Debye temperature and bulk modulus in a set of crystals that contain phosphorus

The table below lists Debye temperature and bulk modulus for 17 crystals that contain phosphorus, calculated with MACE-MPA-0+D3(BJ) in MACE.

| crystal | structure | elastic Debye temperature (K) | bulk modulus (GPa) |
|---|---|---|---|
| Al4AsP3 | Amm2 | 469.50 | 100.1 |
| Al3AsP2 | I-4m2 | 457.82 | 99.4 |
| Al2AsP | R3m | 421.29 | 96.1 |
| Li2TaPO6 | R3 | 478.93 | 95.8 |
| Al4Ga2As3P3 | Pm | 391.00 | 89.8 |
| Al4GaIn5P10 | Pm | 358.27 | 83.3 |
| Al4Ga2SbAs3P2 | P1 | 354.92 | 83.2 |
| Al3Ga3SbAs3P2 | P31m | 340.13 | 81.6 |
| Ca3Ag3AsP2 | P-6 | 345.37 | 77.1 |
| Al3Ga3Sb2As3P | P31m | 315.11 | 75.3 |
| GaInP2 | P3m1 | 317.74 | 74.5 |
| In3AsP2 | P6_3mc | 250.70 | 64.8 |
| Al6Sb5P | Cm | 285.84 | 63.2 |
| In3As2P | Cmc2_1 | 239.87 | 62.7 |
| ZnSnSbP | I2_12_12_1 | 216.84 | 62.7 |
| Hg2GeSnAs3P | P1 | 160.34 | 50.3 |
| Al3As2PO12 | C2 | 418.04 | 32.8 |

Of all entries, Al4AsP3 shows the highest bulk modulus (100.1 GPa) and Al3As2PO12 the lowest (32.8 GPa). Crystals with a higher bulk modulus tend to have a higher Debye temperature as well, though not in every case. Al3Ga3Sb2As3P and Al3As2PO12 go against this tendency. Al3Ga3Sb2As3P has the higher bulk modulus (75.3 GPa against 32.8 GPa), yet its Debye temperature is lower (315.11 K against 418.04 K).